## Table of elastic constant C12, elastic constant C33, Poisson's ratio and density for crystals of space group R-3m that contain copper

The table below lists the elastic constant C12, elastic constant C33, Poisson's ratio and density of 14 crystals of space group R-3m that contain copper, calculated with PET-OMAD-S in UPET 0.3.1.

```
crystal,C12 (GPa),C33 (GPa),Poisson's ratio,density (g/cm³)
K3Cu3P2,13.58,54,0.311,3.42
K3Cu3Sb2,13.98,41,0.295,4.24
CuInS2,35.06,218,0.417,4.49
Al3Cu,50.37,137,0.363,4.08
YCuO2,56.85,285,0.309,5.09
MgCu3,70.35,207,0.362,6.78
CuSbS2,72.24,122,0.382,5.75
Al4CuPt,76.06,185,0.321,6.19
GaCuO2,87.75,487,0.346,6.29
Al2Cu5Rh,123.38,298,0.401,8.04
Co4CuPt3O8,131.56,611,0.319,10.58
NiCu,136.85,334,0.324,9.44
Cu5Pt3,139.36,303,0.335,14.48
CuAg3Ru4,216.24,315,0.356,11.50
```

Among these crystals, CuInS2 shows the highest Poisson's ratio (0.417), while K3Cu3Sb2 shows the lowest (0.295). No clear relation between the elastic constant C12 and the Poisson's ratio is apparent in this table.